Calculations with HSE06 in the unnamed code gave the lattice parameter c and Debye temperature of 7 crystals of space group Cm, which the table reports.

| crystal | c (Å) | elastic Debye temperature (K) |
|---|---|---|
| Al2B4Sb2AsP3 | 6.266 | 565 |
| AlB2SbAsP | 6.307 | 535 |
| Al2B4Sb2As3P | 6.352 | 512 |
| ZnGaCuS3 | 6.585 | 359 |
| GaCdCuS3 | 6.809 | 300 |
| Mg2Cd2TeS3 | 7.252 | 241 |
| Mg2Cd2Te3S | 7.727 | 195 |

Ranking the crystals by lattice parameter c gives the sequence by Debye temperature turned around, with no exception. The mean Debye temperature is 274 K among the 4 crystals that contain sulfur and 537 K among the others.